## Crystals of space group Cm: effective electron mass and minimum direct gap

This section reports effective electron mass and minimum direct gap of 12 crystals of space group Cm, computed with LDA in CP2K. The crystal structures had been relaxed with PBE before these calculations. Mean atomic masses in the table are derived from the formulae, not from the calculations.

```
crystal      electron mass (mₑ)  mean atomic mass (u)  minimum direct gap (eV)
MgZn2GeO4                  0.66                    36                     1.86
YAlGa2N4                   0.20                    39                     1.91
Al3Ga3In2N8                0.17                    39                     1.29
AlGa2InO6                  0.24                    38                     1.91
ScAlGa2N4                  0.25                    33                     2.53
Al3Ga5N8                   0.22                    34                     2.53
Al5GaN6                    0.29                    24                     3.62
Al3GaIn4N8                 0.13                    45                     0.73
LaY5O9                     1.04                    48                     3.85
MgZnCdO3                   0.15                    42                     0.61
B6PN5                      0.43                    14                     2.14
AlGaO3                     0.30                    29                     2.88
```

The largest effective electron mass in the table belongs to LaY5O9 (1.04 mₑ), the smallest to Al3GaIn4N8 (0.13 mₑ). Crystals with a larger effective electron mass tend to have a larger minimum direct gap as well, though not in every case. MgZn2GeO4 and Al3Ga5N8 do not follow this tendency. MgZn2GeO4 has the larger effective electron mass (0.66 mₑ against 0.22 mₑ), but its minimum direct gap (1.86 eV) is smaller than that of Al3Ga5N8 (2.53 eV). The 8 crystals that contain gallium have a mean effective electron mass of 0.23 mₑ. For the others the mean is 0.57 mₑ.